### Calculated work function, surface energy and density of states near the Fermi level: films with (11-20) faces that contain niobium

For 9 films with (11-20) faces that contain niobium, we calculated the work function, surface energy and density of states near the Fermi level with PBE, using CP2K. The results are collected in the table.

| crystal | crystal structure | film | work function (eV) | surface energy (J/m²) | DOS within 0.2 eV of the Fermi level (states/eV per atom) |
|---|---|---|---|---|---|
| ZrNbC2(11-20) | R-3m | 8.1 Å | 3.5 | 3.10 | 0.29 |
| NbMo2CN2(11-20) | P3m1 | 8.8 Å | 4.2 | 2.56 | 0.41 |
| Zr3NbC4(11-20) | R-3m | 4.9 Å | 3.6 | 3.24 | 0.42 |
| NbMoCN(11-20) | P6_3mc | 5.9 Å | 3.9 | 2.83 | 0.51 |
| TaNb2P3(11-20) | P-6m2 | 10.0 Å | 4.1 | 2.41 | 0.52 |
| Nb2WCN2(11-20) | P3m1 | 5.9 Å | 4.2 | 3.06 | 0.62 |
| NbN(11-20) | NiAs type | 6.0 Å | 3.8 | 2.49 | 0.67 |
| TaNbN2(11-20) | P-6m2 | 4.5 Å | 4.1 | 2.48 | 0.71 |
| ScNb(11-20) | WC type | 7.7 Å | 3.1 | 1.41 | 1.58 |

Of all crystals in the table, Zr3NbC4(11-20) has the highest surface energy (3.24 J/m²), and ScNb(11-20) has the lowest surface energy (1.41 J/m²). As a tendency, a crystal with a higher surface energy has a lower density of states near the Fermi level. Not every pair fits. Take Nb2WCN2(11-20) (surface energy 3.06 J/m², density of states near the Fermi level 0.62 states/eV per atom) and NbMo2CN2(11-20) (surface energy 2.56 J/m², density of states near the Fermi level 0.41 states/eV per atom): Nb2WCN2(11-20) has the higher surface energy, yet its density of states near the Fermi level is higher. Likewise, NbN(11-20) has a higher surface energy than TaNb2P3(11-20) (2.49 J/m² and 2.41 J/m²), although the density of states near the Fermi level of NbN(11-20), 0.67 states/eV per atom, is higher than the 0.52 states/eV per atom found for TaNb2P3(11-20). Averaged over the 5 crystals that contain carbon, the surface energy comes to 2.96 J/m². The other crystals average 2.20 J/m².